# Calculated density and volume per atom of crystals that contain ruthenium

In this section we turn to 14 crystals that contain ruthenium, whose density and volume per atom were calculated with PBE using CP2K and are set out in the table below. Unlike the other columns, the mean atomic mass requires no calculation of this kind, since it is fixed by the formula alone.

| crystal | structure | mean atomic mass (u) | density (g/cm³) | volume per atom (Å³) |
|---|---|---|---|---|
| TaRuGe | P4/nmm | 118 | 12.1 | 16.3 |
| RuSn2 | rutile | 113 | 7.5 | 24.9 |
| HfPdRuSi2 | I-4m2 | 88 | 9.4 | 15.6 |
| NiPtRu2Si3Ge | Pm | 77 | 9.0 | 14.2 |
| TaRuS4 | P2_1/c | 68 | 6.7 | 17.0 |
| Ir3RuO8 | R-3 | 67 | 11.3 | 9.9 |
| Al4CoRh2Ru | P4mm | 59 | 7.5 | 13.1 |
| CeRu4P12 | Im-3 | 54 | 5.7 | 15.7 |
| LaRu4P12 | Im-3 | 54 | 5.7 | 15.8 |
| Al3Cu2Ru | Fmm2 | 52 | 6.1 | 14.1 |
| NiPdRuSi6 | I4mm | 48 | 5.4 | 15.0 |
| TiAlRuBiO6 | R3 | 48 | 6.9 | 11.5 |
| CoRuSi4 | P4/mmm | 45 | 5.4 | 14.0 |
| Al6Cu2Ru | I4/mmm | 43 | 4.3 | 16.6 |

The densities range from 4.3 g/cm³ for Al6Cu2Ru up to 12.1 g/cm³ for TaRuGe. A tendency can be seen between the two properties, in that a higher mean atomic mass usually comes with a higher density. A departure from this tendency is seen for RuSn2 and Ir3RuO8. Of the two, RuSn2 has the higher mean atomic mass, 113 u compared with 67 u, whereas its density, 7.5 g/cm³, is lower than the 11.3 g/cm³ of Ir3RuO8. The lower density of RuSn2 may seem surprising, given that its atoms are heavier than those of Ir3RuO8. The explanation lies wholly in the volume per atom, which is 24.9 Å³ for RuSn2 and only 9.9 Å³ for Ir3RuO8, and density is the mean atomic mass divided by this volume. Although the mean atomic mass of TaRuS4 (68 u) is close to that of Ir3RuO8 (67 u), the two are clearly apart in density, with 6.7 g/cm³ against 11.3 g/cm³.